## Minimum optical phonon frequency, elastic constant C11 and elastic constant C13 across a set of crystals that contain tellurium

For this exercise we calculated the minimum optical phonon frequency, elastic constant C11 and elastic constant C13 of 11 crystals that contain tellurium with PET-OMat-S, using UPET 0.3.1, and collected the results in the table. The mean atomic mass in the table is not a result of the calculations. It follows from the formula alone.

| crystal | mean atomic mass (u) | min. optical phonon at Γ (cm⁻¹) | C11 (GPa) | C13 (GPa) |
|---|---|---|---|---|
| Mn2TeSe (P-6m2) | 79 | 109 | 58.0 | 17 |
| Al4Te3 (R-3m) | 70 | 61 | 73.8 | 34 |
| Mn3CdTe4 (P-3m1) | 98 | 40 | 57.7 | 31 |
| Li2CdGeTe4 (I-42m) | 89 | 40 | 38.2 | 19 |
| Zn2Be2Te2SeS (P3m1) | 64 | 37 | 86.4 | 28 |
| AlAuTe2 (P3m1) | 120 | 32 | 59.0 | 22 |
| Mg5Te4S (R3m) | 66 | 25 | 54.2 | 24 |
| HgCdTe2 (R3m) | 142 | 24 | 55.8 | 20 |
| Cu4Te3Se (P-6m2) | 89 | 21 | 83.8 | 62 |
| Be5Hg2TeS6 (R3m) | 55 | 15 | 103.0 | 41 |
| ZnSnTe2 (R-3m) | 110 | -28 | 64.7 | 31 |

The elastic constant C11 ranges from 38.2 GPa for Li2CdGeTe4 to 103.0 GPa for Be5Hg2TeS6. Crystals with a higher elastic constant C11 mostly have a higher elastic constant C13 as well, although this is a tendency rather than a strict rule. Mn2TeSe and Mg5Te4S go against this. The elastic constant C11 is higher for Mn2TeSe (58.0 GPa) than for Mg5Te4S (54.2 GPa), whereas the elastic constant C13 of Mn2TeSe, 17 GPa, is lower than that of Mg5Te4S, 24 GPa. If we take only the 3 crystals that contain cadmium, we find a mean elastic constant C11 of 50.6 GPa, compared with 72.9 GPa for all others. In the table of phonon frequencies, a negative value stands for an imaginary frequency. Whenever one appears, the structure is not stable in this form.